# Crystals of the Cu3Au type: minimum optical phonon frequency, lattice parameter a, density of states near the Fermi level and maximum zone-centre phonon frequency without LO shift

We calculated the minimum optical phonon frequency, lattice parameter a, density of states near the Fermi level and maximum zone-centre phonon frequency without LO shift of 12 crystals of the Cu3Au type with PBE, using SIESTA 5.4.2. The table shows the results.

| crystal | min. optical phonon at Γ (cm⁻¹) | a (Å) | DOS within 0.2 eV of the Fermi level (states/eV per atom) | max. phonon at Γ, no LO shift (cm⁻¹) |
|---|---|---|---|---|
| La3In | 44.6 | 5.104 | 1.4 | 109 |
| LaIn3 | 65.8 | 4.804 | 0.5 | 138 |
| Al3In | 74.0 | 4.245 | 0.5 | 240 |
| Ag3Sb | 77.4 | 4.311 | 0.3 | 138 |
| LuIn3 | 83.5 | 4.615 | 0.4 | 135 |
| YIn3 | 89.3 | 4.654 | 0.4 | 156 |
| LaPd3 | 92.5 | 4.230 | 0.2 | 155 |
| Ir3W | 102.9 | 3.895 | 0.7 | 163 |
| CdPt3 | 108.0 | 4.042 | 1.0 | 184 |
| TiRh3 | 161.7 | 3.851 | 0.9 | 217 |
| LiAl3 | 212.4 | 4.029 | 0.3 | 381 |
| Li3Cu | 227.8 | 3.925 | 0.4 | 454 |

The minimum optical phonon frequency and the lattice parameter a tend to move in opposite directions: a higher minimum optical phonon frequency usually goes with a smaller lattice parameter a. Compared with Al3In, YIn3 has a higher minimum optical phonon frequency (89.3 cm⁻¹ against 74.0 cm⁻¹) but a larger lattice parameter a (4.654 Å against 4.245 Å), which runs against the trend. The tendency also fails for LiAl3 and Ir3W. Although LiAl3 has the higher minimum optical phonon frequency, 212.4 cm⁻¹ against 102.9 cm⁻¹ for Ir3W, its lattice parameter a of 4.029 Å is larger than that of Ir3W, which is 3.895 Å. Grouping the crystals shows that the 5 which contain indium reach a mean lattice parameter a of 4.684 Å, against 4.040 Å for the others. The lattice parameter a of La3In, 5.104 Å, is the largest value in the table, and that of TiRh3, 3.851 Å, is the smallest.